Table of band gaps for crystals of space group Cmmm

The band gaps of 10 crystals of space group Cmmm are listed below. They were computed with GPAW 26.7.0, using HSE06@PBE. These calculations start from structures relaxed with PBE. Unlike the other columns, the mean atomic mass comes from the formula alone.

| crystal | band gap (eV) | mean atomic mass (u) |
|---|---|---|
| RbNa3F4 | 7.5 | 29 |
| SiGe3O8 | 3.9 | 31 |
| Mg5ZnS6 | 2.3 | 32 |
| SnSiO4 | 3.7 | 35 |
| Mg3PbF8 | 5.0 | 36 |
| ZrGeO4 | 3.1 | 38 |
| Ca3PbF8 | 6.5 | 40 |
| Sr3PbF8 | 6.5 | 52 |
| La3NbO7 | 4.7 | 57 |
| Pb2Br2O | 2.0 | 118 |

- At the top of the range in band gap stands RbNa3F4, with 7.5 eV. At the bottom stands Pb2Br2O, with 2.0 eV.
- The data give no clear trend between the mean atomic mass and the band gap.
- The mean band gap is 6.4 eV for the 4 crystals that contain fluorine. It is 3.3 eV for the remaining crystals.